The following table summarizes calculated net spin moments per atom for 17 crystals that contain manganese. The calculations employed PBE as implemented in CP2K. The geometries used here were obtained from an earlier relaxation with PBEsol. The mean atomic mass is not a computed quantity but follows directly from the chemical formula.

```json
[
  {"crystal": "MnSiN2", "structure": "P3m1", "net moment per atom (μB)": 0.00, "mean atomic mass (u)": 28},
  {"crystal": "Mn3BN3", "structure": "P4/mmm", "net moment per atom (μB)": 1.30, "mean atomic mass (u)": 31},
  {"crystal": "SrMnO3", "structure": "C222_1", "net moment per atom (μB)": 0.60, "mean atomic mass (u)": 38},
  {"crystal": "Mn3TeO6", "structure": "R3", "net moment per atom (μB)": 0.50, "mean atomic mass (u)": 39},
  {"crystal": "Rb3MnF6", "structure": "I4/mmm", "net moment per atom (μB)": 0.40, "mean atomic mass (u)": 43},
  {"crystal": "Sr2MnTeO6", "structure": "I4/m", "net moment per atom (μB)": 0.50, "mean atomic mass (u)": 45},
  {"crystal": "MnGeS2", "structure": "P4/mmm", "net moment per atom (μB)": 0.00, "mean atomic mass (u)": 48},
  {"crystal": "MnZn2Al2Ni3", "structure": "P4mm", "net moment per atom (μB)": 0.32, "mean atomic mass (u)": 52},
  {"crystal": "Li2Ta3MnO8", "structure": "R3m", "net moment per atom (μB)": 0.30, "mean atomic mass (u)": 53},
  {"crystal": "Mn3Fe5", "structure": "Im-3m", "net moment per atom (μB)": 1.71, "mean atomic mass (u)": 56},
  {"crystal": "MnGa4", "structure": "Im-3m", "net moment per atom (μB)": 0.00, "mean atomic mass (u)": 67},
  {"crystal": "Mn2Sn", "structure": "P6_3/mmc", "net moment per atom (μB)": 2.04, "mean atomic mass (u)": 76},
  {"crystal": "Mn2Sb", "structure": "P4/nmm", "net moment per atom (μB)": 1.77, "mean atomic mass (u)": 77},
  {"crystal": "Mn2TeSe", "structure": "C222", "net moment per atom (μB)": 0.00, "mean atomic mass (u)": 79},
  {"crystal": "MnCuTeSe", "structure": "Cm", "net moment per atom (μB)": 0.00, "mean atomic mass (u)": 81},
  {"crystal": "Mn2NiPdSb2", "structure": "P-62m", "net moment per atom (μB)": 1.22, "mean atomic mass (u)": 86},
  {"crystal": "La2Mn3Ir3Ge4", "structure": "P2/m", "net moment per atom (μB)": 0.60, "mean atomic mass (u)": 109}
]
```

A comparison of the net spin moment per atom with the mean atomic mass yields no discernible pattern across this set.